The table lists 13 oxygen-doped crystals. For each, the density of states near the Fermi level, substitution energy and distance to the site's neighbours come from PBE calculations run in VASP 6.6.1.

```json
[
  {"crystal": "YB2C2", "crystal structure": "P4/mbm", "defect": "O-doped, cell of 30 atoms", "DOS within 0.4 eV of the Fermi level (states/eV per atom)": 0.136, "substitution energy (eV)": 1.1, "mean distance to neighbours (Å)": 1.92},
  {"crystal": "HfWN2", "crystal structure": "P-6m2", "defect": "O-doped, cell of 36 atoms", "DOS within 0.4 eV of the Fermi level (states/eV per atom)": 0.399, "substitution energy (eV)": -0.4, "mean distance to neighbours (Å)": 2.35},
  {"crystal": "WN", "crystal structure": "WC type", "defect": "O-doped, +1.2% biaxial strain in the (0001) plane, cell of 36 atoms", "DOS within 0.4 eV of the Fermi level (states/eV per atom)": 0.469, "substitution energy (eV)": -0.6, "mean distance to neighbours (Å)": 2.35},
  {"crystal": "Nb2W3C2N3", "crystal structure": "P-6m2", "defect": "O-doped, cell of 40 atoms", "DOS within 0.4 eV of the Fermi level (states/eV per atom)": 0.327, "substitution energy (eV)": -0.9, "mean distance to neighbours (Å)": 2.26},
  {"crystal": "Hf2S", "crystal structure": "P6_3/mmc", "defect": "O-doped, cell of 24 atoms", "DOS within 0.4 eV of the Fermi level (states/eV per atom)": 0.419, "substitution energy (eV)": -1.0, "mean distance to neighbours (Å)": 2.49},
  {"crystal": "NbMoCN", "crystal structure": "P3m1", "defect": "O-doped, cell of 32 atoms", "DOS within 0.4 eV of the Fermi level (states/eV per atom)": 0.410, "substitution energy (eV)": -1.2, "mean distance to neighbours (Å)": 2.29},
  {"crystal": "AlGa3AsN3", "crystal structure": "P3m1", "defect": "O-doped, cell of 32 atoms", "DOS within 0.4 eV of the Fermi level (states/eV per atom)": 0.144, "substitution energy (eV)": -1.2, "mean distance to neighbours (Å)": 2.07},
  {"crystal": "ScZr3N4", "crystal structure": "Pm-3m", "defect": "O-doped, cell of 32 atoms", "DOS within 0.4 eV of the Fermi level (states/eV per atom)": 0.309, "substitution energy (eV)": -1.7, "mean distance to neighbours (Å)": 2.35},
  {"crystal": "ZrN", "crystal structure": "NiAs type", "defect": "O-doped, cell of 36 atoms", "DOS within 0.4 eV of the Fermi level (states/eV per atom)": 0.281, "substitution energy (eV)": -1.8, "mean distance to neighbours (Å)": 2.34},
  {"crystal": "TaVC", "crystal structure": "P3m1", "defect": "O-doped, cell of 27 atoms", "DOS within 0.4 eV of the Fermi level (states/eV per atom)": 0.496, "substitution energy (eV)": -1.9, "mean distance to neighbours (Å)": 2.16},
  {"crystal": "Ta4WC5", "crystal structure": "R-3m", "defect": "O-doped, cell of 40 atoms", "DOS within 0.4 eV of the Fermi level (states/eV per atom)": 0.351, "substitution energy (eV)": -1.9, "mean distance to neighbours (Å)": 2.36},
  {"crystal": "V3CN2", "crystal structure": "P-3m1", "defect": "O-doped, cell of 24 atoms", "DOS within 0.4 eV of the Fermi level (states/eV per atom)": 0.738, "substitution energy (eV)": -2.8, "mean distance to neighbours (Å)": 2.21},
  {"crystal": "Si3C", "crystal structure": "P-4m2", "defect": "O-doped, cell of 32 atoms", "DOS within 0.4 eV of the Fermi level (states/eV per atom)": 0.097, "substitution energy (eV)": -3.3, "mean distance to neighbours (Å)": 2.31}
]
```

Sorting by density of states near the Fermi level does not sort the substitution energy in any recognizable way. The substitution energy is highest for O-doped YB2C2 (1.1 eV) and lowest for O-doped Si3C (−3.3 eV). The defects are neutral, and their energies are for atoms exchanged with the pure elements.